### Maximum shift of a host atom and defect formation energy across point defects in crystals that contain scandium

Below are 10 point defects in crystals that contain scandium. For each, maximum shift of a host atom and defect formation energy were computed with PBEsol in VASP.

```
crystal    crystal structure                                     defect  max. shift of a host atom (Å)  defect formation energy (eV)
Sc2CO                   R-3m                O vacancy, cell of 27 atoms                           0.07                          6.51
Sc2Si2O7                C2/m  O vacancy (site 3 of 3), cell of 32 atoms                           0.22                          5.95
Sc3Ga2N5                C2/m               Ga vacancy, cell of 29 atoms                           0.21                          5.23
Mg2Sc               P6_3/mmc          Ar interstitial, cell of 25 atoms                           0.37                          4.45
Sc3Al2N5                C2/m  N vacancy (site 1 of 3), cell of 29 atoms                           0.13                          3.63
ScAlInN3                P3m1        In-on-Al antisite, cell of 24 atoms                           0.11                          3.24
Sc2Sn2O7               Fd-3m          Sc interstitial, cell of 45 atoms                           0.42                          3.06
ScInN2                  P2/m  N vacancy (site 4 of 4), cell of 23 atoms                           0.14                          2.02
ScHfFe4                F-43m        Sc-on-Fe antisite, cell of 24 atoms                           0.09                          1.63
ScAl2InO6                 R3        Al-on-In antisite, cell of 40 atoms                           0.22                         -3.16
```

The maximum shift of a host atom ranges from 0.07 Å for the O vacancy in Sc2CO to 0.42 Å for the Sc interstitial in Sc2Sn2O7. Here the defect formation energy of a crystal does not help to predict its maximum shift of a host atom.

These defect energies assume no charge and exchange of atoms with the pure elements.